## Ionisation energy, electron affinity and minimum direct gap of single layers

Here are 11 single layers. The columns show ionisation energy, electron affinity and minimum direct gap. These are calculated values. The method is HSE03, and the program is VASP 6.6.1. The crystal structures were relaxed beforehand with PBE+D3(BJ).

| crystal | ionisation energy (eV) | electron affinity (eV) | minimum direct gap (eV) |
|---|---|---|---|
| SnPbI6 | 6.6 | 5.34 | 1.40 |
| ZrHfSe4 | 5.9 | 4.97 | 0.92 |
| Sb2S3 | 6.4 | 4.67 | 1.78 |
| PtS2 | 7.0 | 4.43 | 2.67 |
| Sb2Se3 | 5.5 | 4.28 | 1.23 |
| GaInSeS | 6.3 | 4.21 | 2.06 |
| BiBr3 | 7.7 | 4.14 | 3.72 |
| BiSb7Te12 | 5.1 | 4.10 | 1.08 |
| Sb2Te3 | 5.0 | 3.97 | 1.09 |
| HfNCl | 6.8 | 3.70 | 3.06 |
| CdCl2 | 8.8 | 3.64 | 5.14 |

The minimum direct gap and the ionisation energy tend to rise together. A larger minimum direct gap usually comes with a higher ionisation energy. Some crystals may not follow. GaInSeS and SnPbI6 break this trend. GaInSeS has the larger minimum direct gap of the two, 2.06 eV against 1.40 eV. Yet its ionisation energy is lower: 6.3 eV against 6.6 eV. The top value of the minimum direct gap belongs to CdCl2: 5.14 eV. The bottom value belongs to ZrHfSe4: 0.92 eV. Split the table into two groups. The 4 crystals that contain antimony have a mean minimum direct gap of 1.29 eV. The rest average 2.71 eV.